Calculated minimum optical phonon frequency and maximum zone-centre phonon frequency without LO shift for crystals of space group R3m

For 11 crystals of space group R3m we calculated the minimum optical phonon frequency and maximum zone-centre phonon frequency without LO shift with PET-OMAD-S, using UPET, and the results are collected in the following table. The mean atomic mass in the table is not a result of the calculations. It follows directly from the formula.

```
crystal	mean atomic mass (u)	min. optical phonon at Γ (cm⁻¹)	max. phonon at Γ, no LO shift (cm⁻¹)
Ga2In3Sb4N	98	21	565.64
Ge4PbTe2Se3	99	28	180.21
AlInBi2	140	30	266.43
InB3Sb4	79	33	610.41
Al5As2P3	38	54	450.18
Ta3Nb2C5	79	63	682.82
Al2GaInBN5	32	64	1104.52
AgSbTeSe	109	75	152.89
ZnSnN2	53	89	626.33
ScAlMgO4	23	138	705.97
GeSiC2	31	189	927.91
```

As a rule of thumb for this table, the maximum zone-centre phonon frequency without LO shift is lower in crystals whose mean atomic mass is higher. Not every pair fits. Ta3Nb2C5 has a mean atomic mass of 79 u and Al5As2P3 one of 38 u, so the mean atomic mass of Ta3Nb2C5 is higher, but the maximum zone-centre phonon frequency without LO shift of Ta3Nb2C5 is higher: 682.82 cm⁻¹, compared with 450.18 cm⁻¹ for Al5As2P3. The mean maximum zone-centre phonon frequency without LO shift is 765.50 cm⁻¹ for the 3 crystals that contain nitrogen and 497.10 cm⁻¹ for those that do not. Al2GaInBN5 has the highest maximum zone-centre phonon frequency without LO shift here, 1104.52 cm⁻¹, while AgSbTeSe has the lowest maximum zone-centre phonon frequency without LO shift, 152.89 cm⁻¹.